# Density, minimum optical phonon frequency and maximum zone-centre phonon frequency without LO shift in a set of crystals of space group Cmmm that contain oxygen

This table collects PET-OMAD-S results for the density, minimum optical phonon frequency and maximum zone-centre phonon frequency without LO shift of 11 crystals of space group Cmmm that contain oxygen. I performed the calculations with UPET 0.3.1. The mean atomic mass in the table is not a result of the calculations but follows directly from each formula.

```
crystal    density (g/cm³)  min. optical phonon at Γ (cm⁻¹)  mean atomic mass (u)  max. phonon at Γ, no LO shift (cm⁻¹)
Si2SnPbO8             6.81                            84.84                 42.51                                   791
CrWO6                 5.01                          −597.69                 41.48                                   993
Si3SnO8               5.16                           170.48                 27.58                                   888
HfGeO4                7.99                           115.79                 52.52                                   791
WMoO6                 5.20                          −280.73                 46.97                                   985
IrWO4                11.11                           105.66                 73.34                                   747
W2Se3O3               6.70                           −29.21                 81.57                                   709
AlWO4                 7.66                           193.71                 45.80                                   867
MoSe2O9               4.24                          −209.76                 33.16                                   837
VWO4                  8.05                           141.32                 49.80                                   704
RhIrO4                9.56                           135.77                 59.85                                   742
```

- CrWO6 shows the highest maximum zone-centre phonon frequency without LO shift in the table, 993 cm⁻¹, while VWO4 shows the lowest, 704 cm⁻¹.
- Crystals with a higher mean atomic mass tend to have a lower maximum zone-centre phonon frequency without LO shift.
- Compare WMoO6 and MoSe2O9. The mean atomic mass of WMoO6 is higher (46.97 u against 33.16 u), but its maximum zone-centre phonon frequency without LO shift is higher (985 cm⁻¹ against 837 cm⁻¹), contrary to the tendency.

Following common practice, I give imaginary phonon frequencies in the table as negative values, and each of them marks the structure as unstable in this form.